Crystals that contain palladium: mean nearest-neighbour distance, elastic constant C33 and density

The mean nearest-neighbour distance, elastic constant C33 and density in the following table were computed in UPET with PET-OMat-S, for 12 crystals that contain palladium.

| crystal | structure | mean nearest-neighbour distance (Å) | C33 (GPa) | density (g/cm³) |
|---|---|---|---|---|
| Au3PdSn | P3m1 | 2.764 | 150.7 | 13.39 |
| MnFe2Pd5Pt2 | P4mm | 2.672 | 148.6 | 12.41 |
| CoNiPd4 | P4/nmm | 2.611 | 205.3 | 10.79 |
| Cu5Pd4Sn3 | P3m1 | 2.696 | 194.4 | 9.85 |
| Co3Pd | P-3m1 | 2.512 | 302.7 | 9.68 |
| MnFeCo3Pd3 | P4mm | 2.528 | 198.2 | 9.62 |
| In4Cu7Pd | P-3m1 | 2.652 | 160.8 | 9.07 |
| NiPdSi | P6_3/mmc | 2.426 | 211.8 | 8.43 |
| Ni3PdSi2 | P-3m1 | 2.382 | 229.0 | 7.91 |
| CuPdO2 | R-3m | 1.966 | 448.4 | 7.33 |
| Na4PdPt | R-3m | 2.954 | 28.6 | 4.03 |
| K4PdPtC4 | P-3m1 | 2.127 | 276.4 | 3.41 |

The elastic constant C33 ranges from 28.6 GPa for Na4PdPt to 448.4 GPa for CuPdO2. There is a general tendency for the mean nearest-neighbour distance to fall as the elastic constant C33 rises, though not in every case. Compare Co3Pd and Ni3PdSi2: the elastic constant C33 is higher for Co3Pd (302.7 GPa, against 229.0 GPa), but the mean nearest-neighbour distance is larger (2.512 Å, against 2.382 Å).